**Surface energy, density of states near the Fermi level, mean nearest-neighbour distance and work function of films with (110) faces**

Each row is one of 14 films with (110) faces. The columns give surface energy, density of states near the Fermi level, mean nearest-neighbour distance and work function. Every value was calculated with PBE, using GPAW.

| crystal | crystal structure | film | surface energy (J/m²) | DOS within 0.2 eV of the Fermi level (states/eV per atom) | mean nearest-neighbour distance (Å) | work function (eV) |
|---|---|---|---|---|---|---|
| WMoSi2Ge2(110) | C2/m | 6.1 Å | 1.834 | 0.676 | 2.575 | 4.9 |
| GaCo(110) | CsCl type | 8.2 Å | 1.437 | 0.809 | 2.463 | 4.8 |
| AlRh(110) | CsCl type | 8.5 Å | 1.786 | 0.427 | 2.562 | 4.8 |
| AlBAs2(110) | C2/m | 7.0 Å | 0.897 | 0.197 | 2.070 | 4.7 |
| Fe3Co(110) | Fm-3m | 4.0 Å | 2.338 | 0.821 | 2.387 | 4.7 |
| GaAlAs2(110) | P4/mmm | 10.7 Å | 0.324 | 0.517 | 2.591 | 4.7 |
| Mo(110) | bcc | 6.6 Å | 2.928 | 1.040 | 2.671 | 4.7 |
| NbMo(110) | CsCl type | 6.8 Å | 2.679 | 1.179 | 2.748 | 4.5 |
| InSe(110) | rock salt | 8.4 Å | 0.211 | 0.202 | 2.835 | 4.3 |
| Ti2AlCu(110) | Pmmm | 9.3 Å | 1.711 | 1.175 | 2.679 | 4.3 |
| TiMoSi2Ge2(110) | F222 | 8.4 Å | 1.858 | 0.578 | 2.531 | 4.2 |
| LiGa2Pd(110) | Heusler | 4.4 Å | 0.726 | 0.348 | 2.673 | 3.9 |
| ZrMoSi(110) | Fmmm | 4.4 Å | 1.930 | 0.938 | 2.559 | 3.8 |
| TiTaNbC3(110) | I4mm | 8.9 Å | 1.464 | 0.258 | 2.121 | 3.7 |

Sorting by surface energy roughly sorts by density of states near the Fermi level too. The crystals with a higher surface energy mostly show a higher density of states near the Fermi level. Not every pair fits. For AlRh(110), the surface energy is 1.786 J/m², higher than the 1.437 J/m² of GaCo(110). Its density of states near the Fermi level of 0.427 states/eV per atom is lower than the 0.809 states/eV per atom of GaCo(110).